The following table covers 6 crystals that contain palladium and gives their density, Young's modulus and Poisson's ratio as calculated with PBE in SIESTA 5.4.2.

| crystal | structure | density (g/cm³) | Young's modulus (GPa) | Poisson's ratio |
|---|---|---|---|---|
| TiPdSi | half-Heusler | 5.939 | 148.3 | 0.3378 |
| AlPd | CsCl type | 7.627 | 134.8 | 0.3427 |
| ZrPdSn | half-Heusler | 8.005 | 141.7 | 0.3005 |
| AgPd3 | Cu3Au type | 11.180 | 115.8 | 0.3653 |
| InAu2Pd | Pmmm | 14.170 | 85.2 | 0.3950 |
| PdPt | P4/mmm | 16.280 | 149.2 | 0.3809 |

At 16.280 g/cm³, the density of PdPt is the highest in the set. TiPdSi has the lowest, 5.939 g/cm³. Crystals with a higher density mostly have a higher Poisson's ratio as well. The trend fails for ZrPdSn against TiPdSi: ZrPdSn leads in density (8.005 g/cm³ against 5.939 g/cm³), but its Poisson's ratio is lower (0.3005 against 0.3378).